Band gap and formation energy of crystals that contain gallium

Using Quantum ESPRESSO with PBE, the band gap and formation energy were calculated for 9 crystals that contain gallium, and the results are collected in the table below. The mean atomic mass does not come from the calculations, since it is fixed by the chemical formula.

| crystal | structure | band gap (eV) | mean atomic mass (u) | formation energy (eV/atom) |
|---|---|---|---|---|
| GaW4S8 | F-43m | 0.000 | 82 | -0.6546 |
| Ga4In2As3P3 | Cm | 0.416 | 69 | -0.3149 |
| Ga3Ni9C | P4/mmm | 0.000 | 58 | -0.2265 |
| GaInS3 | R-3 | 0.270 | 56 | -0.5086 |
| Sr6AlGaN6 | P-6 | 0.555 | 50 | -0.7216 |
| Ga4P3N | P-43m | 0.000 | 48 | -0.2906 |
| AlGaIn2O6 | Pm | 1.639 | 42 | -1.9622 |
| Zn3Ga2GeO8 | Cm | 1.012 | 38 | -1.5323 |
| AlGa2AsN4 | Pm | 0.000 | 37 | -0.2419 |

In most cases, a crystal with a higher formation energy has a smaller band gap. Ga4In2As3P3 and GaW4S8 go against this tendency. Ga4In2As3P3 has the higher formation energy of the two (-0.3149 eV/atom against -0.6546 eV/atom), but its band gap (0.416 eV) is larger than that of GaW4S8 (0.000 eV).